Here 10 films with (10-10) faces that contain tellurium are set side by side by their ionisation energy and minimum direct gap. Every value was computed with PBE using GPAW 26.7.0. All values refer to crystal structures that were relaxed beforehand with PBEsol.

| crystal | crystal structure | film | ionisation energy (eV) | minimum direct gap (eV) |
|---|---|---|---|---|
| Zn3Te2Se(10-10) | – | 11 Å, Se at the surface | 5.4 | 1.6 |
| Zn3Te2O(10-10) | – | 11 Å, O at the surface | 5.0 | 0.7 |
| Zn2TeS(10-10) | – | 7 Å, S at the surface | 5.9 | 1.9 |
| Cd4TeSe3(10-10) | – | 15 Å, Te at the surface | 5.1 | 0.7 |
| Zn2TeSe(10-10) | – | 7 Å, Se at the surface | 5.7 | 2.0 |
| Cd3TeSe2(10-10) | – | 11 Å, Te at the surface | 5.0 | 0.8 |
| Zn3Te2S(10-10) | – | 11 Å, S at the surface | 5.4 | 1.4 |
| ZnTe(10-10) | P6_422 | 13.5 Å | 4.9 | 0.9 |
| WTeO6(10-10) | R-3 | 4.4 Å | 8.6 | 1.0 |
| CdTe(10-10) | wurtzite | 7.9 Å | 5.3 | 1.5 |

Broadly speaking, a higher ionisation energy goes hand in hand with a larger minimum direct gap in this table. WTeO6(10-10) and Zn3Te2Se(10-10) go against the tendency: WTeO6(10-10) has the higher ionisation energy of the two (8.6 eV against 5.4 eV), while its minimum direct gap is smaller (1.0 eV against 1.6 eV).